## Values of bulk modulus and minimum optical phonon frequency in crystals of space group R3m

For 12 crystals of space group R3m, the bulk modulus and minimum optical phonon frequency were calculated with PBEsol in the unnamed plane-wave code and are given below.

| crystal | bulk modulus (GPa) | min. optical phonon at Γ (cm⁻¹) |
|---|---|---|
| ZrTiVC2 | 165.6 | 147.4 |
| Ga3In2N5 | 159.9 | 57.7 |
| ScZnInO4 | 155.8 | 80.0 |
| ZnCdO2 | 117.6 | 29.2 |
| CuAgSn | 89.9 | 65.2 |
| Al7Sb2As4P | 66.8 | 33.7 |
| ZnSnAsP | 62.2 | 52.6 |
| Zn5Cd2Se7 | 59.7 | 23.4 |
| In5Sb4As | 44.8 | 24.9 |
| In7Sb6As | 44.2 | 20.0 |
| Ga4CdBi4S | 43.6 | 21.6 |
| Li4MgHg2Ge | 42.3 | 47.1 |

ZrTiVC2 has the highest minimum optical phonon frequency in the table (147.4 cm⁻¹), and In7Sb6As has the lowest minimum optical phonon frequency (20.0 cm⁻¹). A higher minimum optical phonon frequency mostly goes with a higher bulk modulus. Li4MgHg2Ge has a higher minimum optical phonon frequency than Zn5Cd2Se7, 47.1 cm⁻¹ against 23.4 cm⁻¹, but a lower bulk modulus, 42.3 GPa against 59.7 GPa. This runs against the trend. ZnSnAsP and ZnCdO2 also depart from the trend. The minimum optical phonon frequency of ZnSnAsP is higher, 52.6 cm⁻¹ compared with 29.2 cm⁻¹, but its bulk modulus of 62.2 GPa is lower than the 117.6 GPa of ZnCdO2. Splitting the table into the 3 crystals that contain cadmium and the rest gives mean minimum optical phonon frequencies of 24.7 cm⁻¹ and 58.7 cm⁻¹.